This table gives calculated values of the work function and density of states near the Fermi level for 12 films that contain nickel. The calculations used PBE and were carried out in SIESTA 5.4.2. Prior to these calculations, the structures were relaxed with PBEsol.

| crystal | crystal structure | film | work function (eV) | DOS within 0.2 eV of the Fermi level (states/eV per atom) |
|---|---|---|---|---|
| CaNiAgP2(100) | I-4m2 | 8.1 Å | 3.21 | 0.3 |
| NiPdSi2(110) | P4mm | 6.8 Å | 4.71 | 0.3 |
| LaNiBP(100) | P4/nmm | 10.1 Å | 3.13 | 0.4 |
| Ni2AsP(11-20) | P-6m2 | 3.5 Å | 4.79 | 0.5 |
| CoNiSi2(100) | P2_1 | 4.4 Å | 4.59 | 0.6 |
| NiSbS(001) | P2_13 | 5.9 Å | 4.46 | 0.6 |
| CoNiSbI(11-20) | P3m1 | 5.9 Å | 4.17 | 0.7 |
| MnFeNi2(100) | I-4m2 | 3.5 Å | 3.92 | 1.2 |
| NiMo3(111) | Cu3Au type | 6.6 Å | 4.41 | 1.3 |
| VNi2(001) | Immm | 7.5 Å | 4.55 | 1.4 |
| Ni2Pt(10-11) | P-3m1 | 8.5 Å | 4.68 | 1.6 |
| Ti2Ni(111) | antifluorite | 13.3 Å | 2.26 | 1.6 |

No evident connection between the work function and the density of states near the Fermi level can be discerned in these data. The 3 crystals that contain phosphorus have a mean density of states near the Fermi level of 0.4 states/eV per atom, while the remaining crystals have a mean of 1.0 states/eV per atom. With work functions of 4.59 eV and 4.68 eV, CoNiSi2(100) and Ni2Pt(10-11) are nearly alike in this respect. Their densities of states near the Fermi level, however, are 0.6 states/eV per atom and 1.6 states/eV per atom respectively.